Here we give the minimum direct gap and mean nearest-neighbour distance for 16 crystals of three elements. These are calculated values, obtained with vdW-DF2 in SIESTA.

```
crystal  structure  minimum direct gap (eV)  mean nearest-neighbour distance (Å)
Cs2SiF6      Fm-3m                    7.002                                 2.08
BaClF       P4/nmm                    5.883                                 2.90
CaClF       P4/nmm                    5.737                                 2.61
KClO3       P2_1/m                    4.652                                 1.82
MgCN2         R-3m                    4.551                                 1.51
Si2GeO6         C2                    4.071                                 1.67
CdSnF6         R-3                    3.259                                 2.08
NaNbO3         R3c                    2.727                                 2.02
H9C14I        Pnma                    2.375                                 1.21
ScGaO3    P6_3/mmc                    2.270                                 2.03
Hf3TiO8       C2/m                    2.227                                 2.06
TiSi3O8       C2/m                    1.617                                 1.83
WMoO6         Amm2                    1.361                                 1.82
K5NaSe3      P-62m                    0.876                                 3.12
K5NaTe3      P-62m                    0.770                                 3.32
Cd2SeS         R3m                    0.295                                 2.64
```

At the two ends of the mean nearest-neighbour distance range stand K5NaTe3, at the top with 3.32 Å, and H9C14I, at the bottom with 1.21 Å. Set against the minimum direct gap, the mean nearest-neighbour distance of these crystals shows no evident trend.